Below are calculated formation energy, density and mean nearest-neighbour distance for 10 crystals that contain silicon. Method: MACE-MPA-0, program: MACE 0.3.16. Mean atomic mass comes from the formula alone, not from the calculations.

| crystal | structure | formation energy (eV/atom) | density (g/cm³) | mean nearest-neighbour distance (Å) | mean atomic mass (u) |
|---|---|---|---|---|---|
| La4MnFeRu2Si4 | I-42m | -0.6647 | 6.44 | 2.6217 | 81.7 |
| CaSi | NiAs type | -0.0340 | 2.27 | 3.0533 | 34.1 |
| WSiGe | Ibam | -0.1421 | 10.94 | 2.6189 | 94.9 |
| La2PdPtSi4 | Amm2 | -0.7905 | 7.21 | 2.6304 | 86.5 |
| NiSi3P4 | I-42m | -0.2661 | 3.19 | 2.1973 | 33.4 |
| Si4GeSnN8 | Pm | -0.7075 | 4.14 | 1.7664 | 29.7 |
| SiGe7 | C2/m | 0.0049 | 4.86 | 2.4315 | 67.1 |
| Ru2W2Si7Ge | Pm | -0.2714 | 8.65 | 2.5484 | 69.9 |
| SiSn3O8 | P-4m2 | -1.7316 | 2.71 | 1.8012 | 42.7 |
| Ni3PtSi3Ge | Pm | -0.4922 | 8.23 | 2.3417 | 66.0 |

- As a rule, though with exceptions, the density is higher where the mean atomic mass is higher.
- Compare La4MnFeRu2Si4 and Ni3PtSi3Ge: La4MnFeRu2Si4 has a mean atomic mass of 81.7 u and Ni3PtSi3Ge one of 66.0 u, so La4MnFeRu2Si4 has the higher mean atomic mass. Its density is lower, though: 6.44 g/cm³ for La4MnFeRu2Si4, 8.23 g/cm³ for Ni3PtSi3Ge.
- The atoms of La4MnFeRu2Si4 take up more room than those of Ni3PtSi3Ge (21.08 Å³ against 13.32 Å³ per atom). That alone makes La4MnFeRu2Si4 the less dense crystal, even though its atoms are heavier, because density is mean atomic mass over volume per atom.
- A further exception: CaSi has a higher mean atomic mass than Si4GeSnN8 (34.1 u and 29.7 u), and still its density of 2.27 g/cm³ is lower than the 4.14 g/cm³ of Si4GeSnN8.
- CaSi has the heavier atoms, yet it is the less dense of the two. The reason is the room they take up: a volume per atom of 24.95 Å³ against 11.90 Å³ for Si4GeSnN8. Density is mean atomic mass over volume per atom, so the extra room more than offsets the extra mass.
- Of all the crystals here, CaSi has the lowest density, 2.27 g/cm³, and WSiGe the highest, 10.94 g/cm³.
- Averaged over the 5 crystals that contain germanium, the density is 7.36 g/cm³. For the rest it is 4.36 g/cm³.